CHGNet 0.3.0 calculations in the chgnet package give the mean nearest-neighbour distance and density shown below for 6 crystals that contain sodium. Mean atomic masses come directly from the formulas, not from the calculations.

```
crystal        structure  mean nearest-neighbour distance (Å)  mean atomic mass (u)  density (g/cm³)
Na2Se       antifluorite                                 2.97                 41.65             2.57
K2NaAlAs2           Ibam                                 2.89                 46.34             2.62
Na2TiWO6              R3                                 2.00                 37.37             5.29
Na2Be2O3          P2_1/c                                 1.81                 16.00             2.88
NaLi4Ag3S4         P-43m                                 2.61                 41.88             3.75
Na5CoSO2          P4/mmm                                 2.21                 26.44             2.31
```

Where the mean atomic mass is higher, the mean nearest-neighbour distance is usually larger too. This does not hold for K2NaAlAs2 and Na2Se. Although K2NaAlAs2 has the higher mean atomic mass (46.34 u against 41.65 u), its mean nearest-neighbour distance of 2.89 Å is smaller than the 2.97 Å of Na2Se. Na2Se shows the largest mean nearest-neighbour distance here (2.97 Å), while Na2Be2O3 shows the smallest (1.81 Å).